## Crystals that contain barium: formation energy, density and minimum direct gap

For each of 8 crystals that contain barium the table gives formation energy, density and minimum direct gap from N12 calculations run in VASP.

```
crystal         structure  formation energy (eV/atom)  density (g/cm³)  minimum direct gap (eV)
BaPdS3           P6_3/mmc                      -0.812              5.1                      0.5
BaPdTe             I4_1md                      -1.103              7.2                      0.4
BaS2                 Immm                      -1.321              3.8                      1.5
BaPdO3           P6_3/mmc                      -1.386              6.6                      1.8
BaZn3O4              Cmmm                      -1.507              5.3                      0.7
Ba2SO                Pmma                      -2.072              5.3                      1.5
BaSiO3   cubic perovskite                      -2.537              6.7                      2.1
BaTiO3   cubic perovskite                      -3.055              6.2                      1.9
```

The minimum direct gap is largest for BaSiO3 (2.1 eV) and smallest for BaPdTe (0.4 eV). A higher formation energy generally goes with a smaller minimum direct gap here, though not in every case.

The tendency fails for BaS2 compared with BaZn3O4. Its formation energy is higher (-1.321 eV/atom against -1.507 eV/atom), but its minimum direct gap is larger (1.5 eV against 0.7 eV). The 5 crystals that contain oxygen have a mean minimum direct gap of 1.6 eV, the others one of 0.8 eV.